Calculated elastic constant C33 and effective hole mass for crystals of three elements

The table lists the elastic constant C33 and effective hole mass of 16 crystals of three elements, calculated with PBEsol in GPAW.

\begin{tabular}{lrrr}
\hline
crystal & structure & C33 (GPa) & hole mass (mₑ) \\
\hline
Zn2TeSe & P3m1 & 111.4 & 0.209 \\
KNaI2 & R-3m & 22.6 & 0.893 \\
CsSnAs & P6\_3mc & 45.4 & 0.251 \\
BSbO4 & I4\_1/amd & 582.4 & 1.705 \\
MgZnSe2 & R3m & 96.3 & 0.300 \\
CsInSe2 & I4/mcm & 73.7 & 0.545 \\
BaLiP & P-62m & 80.8 & 0.273 \\
MgZn2Se3 & I-4m2 & 79.8 & 0.303 \\
CdSiAs2 & I-42d & 88.1 & 0.104 \\
CsMg4P3 & P4/mmm & 44.9 & 1.248 \\
AlGa4As5 & I-4 & 109.1 & 0.102 \\
CaMoS4 & I4\_1/a & 50.8 & 1.041 \\
CsKS & P4/nmm & 33.1 & 1.619 \\
NaLiSe & P4/nmm & 55.5 & 0.739 \\
CdGeO3 & R-3c & 320.3 & 1.920 \\
Al2GaAs3 & P3m1 & 140.7 & 0.165 \\
\hline
\end{tabular}

The elastic constant C33 ranges from 22.6 GPa for KNaI2 to 582.4 GPa for BSbO4. There is no clear link between elastic constant C33 and effective hole mass here.